# Films that contain aluminium: surface energy, ionisation energy and band gap

This brief covers 14 films that contain aluminium. The surface energy, ionisation energy and band gap in the table come from my PBEsol calculations in GPAW.

```
crystal           crystal structure    film  surface energy (J/m²)  ionisation energy (eV)  band gap (eV)
AlInSbP(11-20)                  R3m   6.4 Å                    0.7                    5.08          0.271
AlGa4SbAs4(010)                  Cm   8.1 Å                    0.7                    4.97          0.876
Al2TeC(11-20)                   R3m  12.7 Å                    0.4                    4.51          0.386
Al2InAsP2(11-20)               P3m1   4.0 Å                    0.7                    5.73          1.948
ScAlN2(110)                  P4/mmm   8.6 Å                    1.2                    3.67          1.276
AlH3(11-20)                    R-3c   4.4 Å                    0.7                    6.31          2.884
Al2BAsP2(100)                 I-4m2   3.6 Å                    0.7                    5.03          1.433
Al2SbAs(11-20)                 P3m1  12.5 Å                    0.6                    4.95          0.945
Al2O3(11-20)                    R3m   7.5 Å                    1.7                    6.74          3.223
AlIn3N4(11-20)                 P3m1   3.4 Å                    1.2                    5.60          1.345
AlF3(10-10)                    R-3c   5.7 Å                    0.9                    9.88          6.000
GaAlN2(11-20)                  P3m1   6.3 Å                    2.3                    5.95          2.309
AlN(110)                zinc blende  15.5 Å                    2.4                    5.74          2.751
AlGa2As3(100)                  Imm2   6.0 Å                    0.8                    5.15          0.193
```

On the whole, the ionisation energy follows the band gap: a larger band gap mostly comes with a higher ionisation energy. ScAlN2(110) and AlGa2As3(100) do not fit the tendency. With 1.276 eV against 0.193 eV, ScAlN2(110) has the larger band gap, while its ionisation energy of 3.67 eV is lower than the 5.15 eV of AlGa2As3(100). Of all entries, AlF3(10-10) shows the largest band gap, 6.000 eV. At the other end is AlGa2As3(100), with 0.193 eV. Averaged over the 3 crystals that contain antimony, the band gap is 0.697 eV, against 2.159 eV for the rest.